### Computed maximum zone-centre phonon frequency without LO shift and formation energy of selected crystals of three elements

For 10 crystals of three elements, the maximum zone-centre phonon frequency without LO shift and formation energy were calculated with SevenNet-l3i5, using SevenNet 0.13.0, and are listed in the table.

```
crystal   structure  max. phonon at Γ, no LO shift (cm⁻¹)  formation energy (eV/atom)
Sc2SnO5        Pnma                                   834                       −2.66
LaNbO4        P-4m2                                   615                       −2.76
TiNbO4       Pmn2_1                                   605                       −2.71
Ta2NbN3         R32                                   568                       −1.16
HfCoSi2        Pmma                                   437                       −0.46
TiNb3S8        C2/m                                   413                       −0.93
PdRuSi2        P2_1                                   339                       −0.55
Mn3Co2Ni     P4/mmm                                   227                        0.00
Ge3Sn4Pb       P3m1                                   205                        0.07
Cu5AuSn2       Pmm2                                   198                        0.00
```

Crystals with a higher maximum zone-centre phonon frequency without LO shift tend to have a lower formation energy. Compare Sc2SnO5 with LaNbO4: the maximum zone-centre phonon frequency without LO shift is 834 cm⁻¹ for Sc2SnO5 and 615 cm⁻¹ for LaNbO4, so Sc2SnO5 has the higher maximum zone-centre phonon frequency without LO shift. Its formation energy, however, is higher, −2.66 eV/atom against −2.76 eV/atom.

Among these crystals, Ge3Sn4Pb has the highest formation energy (0.07 eV/atom) and LaNbO4 the lowest (−2.76 eV/atom). Taking only the 3 crystals that contain oxygen, the formation energy averages −2.71 eV/atom. The remaining crystals average −0.43 eV/atom.